## The maximum shift of a host atom and outward shift of the neighbours of some point defects in crystals that contain aluminium

The table gives calculated values for 10 point defects in crystals that contain aluminium. It shows the maximum shift of a host atom and outward shift of the neighbours. We used PET-OMAD-S in UPET 0.3.1 for all of them.

```
crystal,crystal structure,defect,max. shift of a host atom (Å),mean outward shift of neighbours (Å)
Al8C3N4,R-3m,"Al-on-C antisite (6-fold site), cell of 45 atoms",0.3,0.27
ZnAl3C3,R3m,"C vacancy (next to 3 Al and 3 Zn), cell of 27 atoms",0.2,0.21
ScAl3N4,Pm-3m,"Sc-on-Al antisite, cell of 32 atoms",0.1,0.08
Zr4Al3,P6/mmm,"Al-on-Zr antisite (8-fold site), cell of 28 atoms",0.1,0.01
Al3GaSb2P2,P-4m2,"P-on-Al antisite (next to 2 P and 2 Sb), cell of 32 atoms",0.1,-0.01
Al4Cu,Immm,"Al vacancy (next to 11 Al and 1 Cu), cell of 34 atoms",0.1,-0.06
ZrAl3,I4/mmm,"Zr vacancy, cell of 31 atoms",0.1,-0.06
Al2GaP3,C222,"Ga vacancy, cell of 23 atoms",0.1,-0.09
YAl3,P6_3/mmc,"Al-on-Y antisite, cell of 24 atoms",0.2,-0.11
Al6Sb2AsP3,C2,"As-on-Sb antisite, cell of 36 atoms",0.2,-0.14
```

Looking at the outward shift of the neighbours and the maximum shift of a host atom together, we find no clear relation between them.